The following table covers 6 crystals of space group C2 that contain sulfur. The mean nearest-neighbour distance, minimum direct gap and lattice parameter c given there were calculated in GPAW with PBE+D3(BJ). Unlike the other columns, the mean atomic mass is taken from the formula rather than from the calculations.

```
crystal      mean nearest-neighbour distance (Å)  minimum direct gap (eV)  mean atomic mass (u)  c (Å)
SeS2                                      2.1447                     1.56                 47.70   4.68
Se5S                                      2.3562                     0.73                 71.15   6.98
AlPTe2S2                                  2.2523                     0.45                 62.88   6.00
ZrHf2Ti2S10                               2.4581                     0.68                 57.64   5.65
ZnCdP2S6                                  2.1594                     2.41                 43.21   6.72
InPTe2S2                                  2.3085                     0.37                 77.52   5.76
```

There is no evident connection between the lattice parameter c and the mean atomic mass among these crystals. The lattice parameter c ranges from 4.68 Å for SeS2 to 6.98 Å for Se5S.